For 15 crystals that contain aluminium, the formation energy and effective electron mass given below were obtained from r2SCAN calculations carried out in VASP.

```
crystal        structure  formation energy (eV/atom)  electron mass (mₑ)
ScAl2In3N6            Cm                       -0.86                0.22
Al2GaIn3N6            Cm                       -0.68                0.17
Sc2AlInN4           P2/m                       -1.34                0.53
CsRbAl2Cl6         F-43m                       -1.71                0.41
AlAgS2             I-42d                       -0.92                0.24
YAlO3               Imma                       -3.68                0.77
AlGaIn3AsP4           Cm                       -0.45                0.10
Al8As5P3              P2                       -0.67                0.31
Al4Ga2Sb3AsP2         P1                       -0.41                0.37
AlGaAg2S4          I-42m                       -0.74                0.22
LaAlSe3             R-3c                       -1.54                0.74
Al7Sb2As2P3          R3m                       -0.51                0.35
Al3P2N                Pm                       -0.83                0.57
Hf2AlPt2Sb         I-42d                       -1.14                0.74
Al6Sb5P               Pm                       -0.30                0.22
```

Formation energy and effective electron mass are negatively correlated in this set: crystals whose formation energy is higher mostly have a smaller effective electron mass. Al4Ga2Sb3AsP2 and ScAl2In3N6 run counter to this tendency. With -0.41 eV/atom, Al4Ga2Sb3AsP2 has a higher formation energy than ScAl2In3N6 with -0.86 eV/atom, but a larger effective electron mass: 0.37 mₑ compared with 0.22 mₑ. The tendency is also not followed by Al7Sb2As2P3 relative to AlGaAg2S4. The formation energy is higher for Al7Sb2As2P3 (-0.51 eV/atom) than for AlGaAg2S4 (-0.74 eV/atom), whereas the effective electron mass is larger for Al7Sb2As2P3 (0.35 mₑ) than for AlGaAg2S4 (0.22 mₑ).